### Computed maximum atomic spin moment, volume per atom and formation energy for crystals that contain lithium

Calculations with PBE+U in VASP provided the maximum atomic spin moment, volume per atom and formation energy of 11 crystals that contain lithium, which are listed in the table below. The mean atomic mass follows from the chemical formula, so it does not depend on the calculations.

```json
[
  {"crystal": "LiMn5O8 (R3m)", "mean atomic mass (u)": 29.3, "max. spin moment of an atom (μB)": 4.55, "volume per atom (Å³)": 11.2, "formation energy (eV/atom)": -2.02},
  {"crystal": "Li3Fe2F7 (C2/c)", "mean atomic mass (u)": 22.1, "max. spin moment of an atom (μB)": 3.78, "volume per atom (Å³)": 11.4, "formation energy (eV/atom)": -2.86},
  {"crystal": "Li6VCuF12 (R-3)", "mean atomic mass (u)": 19.2, "max. spin moment of an atom (μB)": 1.01, "volume per atom (Å³)": 11.0, "formation energy (eV/atom)": -2.94},
  {"crystal": "Na13LiMn2O9 (P3)", "mean atomic mass (u)": 22.4, "max. spin moment of an atom (μB)": 4.51, "volume per atom (Å³)": 14.5, "formation energy (eV/atom)": -1.59},
  {"crystal": "Li3MnF7 (R3m)", "mean atomic mass (u)": 19.0, "max. spin moment of an atom (μB)": 2.97, "volume per atom (Å³)": 13.1, "formation energy (eV/atom)": -2.90},
  {"crystal": "Li3TiFe4O8 (P-1)", "mean atomic mass (u)": 26.3, "max. spin moment of an atom (μB)": 4.23, "volume per atom (Å³)": 9.7, "formation energy (eV/atom)": -2.13},
  {"crystal": "Li2GdCu9 (P4/mbm)", "mean atomic mass (u)": 61.9, "max. spin moment of an atom (μB)": 6.94, "volume per atom (Å³)": 14.3, "formation energy (eV/atom)": -0.11},
  {"crystal": "LiCoF4 (P2_1/c)", "mean atomic mass (u)": 23.6, "max. spin moment of an atom (μB)": 3.24, "volume per atom (Å³)": 11.1, "formation energy (eV/atom)": -2.57},
  {"crystal": "LiMnNiF6 (C2/c)", "mean atomic mass (u)": 26.1, "max. spin moment of an atom (μB)": 3.87, "volume per atom (Å³)": 11.0, "formation energy (eV/atom)": -2.71},
  {"crystal": "Li3Fe2SnO6 (P-1)", "mean atomic mass (u)": 28.9, "max. spin moment of an atom (μB)": 4.02, "volume per atom (Å³)": 10.0, "formation energy (eV/atom)": -1.98},
  {"crystal": "LiZrMnF7 (Cmcm)", "mean atomic mass (u)": 28.6, "max. spin moment of an atom (μB)": 4.69, "volume per atom (Å³)": 14.8, "formation energy (eV/atom)": -3.48}
]
```

Of all entries, Li2GdCu9 shows the largest maximum atomic spin moment and Li6VCuF12 the smallest, with values of 6.94 μB and 1.01 μB. In general, a higher mean atomic mass goes with a larger maximum atomic spin moment, although the trend is not strict. One counterexample is LiMnNiF6, whose mean atomic mass of 26.1 u is higher than that of Na13LiMn2O9 (22.4 u). Its maximum atomic spin moment of 3.87 μB is nevertheless smaller than the 4.51 μB found for Na13LiMn2O9. The 6 crystals that contain fluorine have a mean maximum atomic spin moment of 3.26 μB, while the others average 4.85 μB.